### Computed density of states near the Fermi level and distance to the site's neighbours of point defects in crystals that contain silicon

The density of states near the Fermi level and distance to the site's neighbours shown in the table for 11 point defects in crystals that contain silicon are not measured but computed, using PBE as implemented in VASP.

\begin{tabular}{lrrrr}
\hline
crystal & crystal structure & defect & DOS within 0.4 eV of the Fermi level (states/eV per atom) & mean distance to neighbours (Å) \\
\hline
Si7C & Amm2 & Al-doped, cell of 32 atoms & 0.1 & 2.37 \\
CoNi2RuSi8 & Cmmm & Cu-doped, cell of 24 atoms & 0.2 & 2.42 \\
Si5GeC4 & Cm & Bi-doped, cell of 30 atoms & 0.1 & 2.31 \\
CdSiH6 & R-3 & Ga-doped, cell of 32 atoms & 0.1 & 1.74 \\
TiTaSi2 & Immm & As-doped, +1\% biaxial strain in the (010) plane, cell of 32 atoms & 0.5 & 2.90 \\
LaIrSi3 & I4mm & 16.7\% Al & 0.3 & 2.64 \\
SnGeSiC & P3m1 & 25\% B & 0.1 & 1.98 \\
Ti2WMoSi4 & Pmm2 & 25\% Sb & 0.6 & 2.94 \\
CoNi3Si8 & P4/mmm & Al-doped, cell of 48 atoms & 0.2 & 2.52 \\
TiSi & Pnma & Ni-doped, cell of 32 atoms & 0.5 & 2.57 \\
Ni2Si & Pnma & 12.5\% Al & 0.4 & 2.48 \\
\hline
\end{tabular}

Ti2WMoSi4 with 25% Sb stands out with a distance to the site's neighbours of 2.94 Å, the largest in the table, while the distance to the site's neighbours of Ga-doped CdSiH6, at 1.74 Å, is the smallest. A general trend links the two properties, in that a larger distance to the site's neighbours usually comes with a higher density of states near the Fermi level. A counterexample is provided by LaIrSi3 with 16.7% Al, whose distance to the site's neighbours of 2.64 Å is larger than the 2.57 Å of Ni-doped TiSi, while its density of states near the Fermi level (0.3 states/eV per atom) is nevertheless lower than the 0.5 states/eV per atom of Ni-doped TiSi. Among the crystals in the table, 3 contain titanium. Their mean distance to the site's neighbours is 2.80 Å, whereas the mean for the others is 2.31 Å.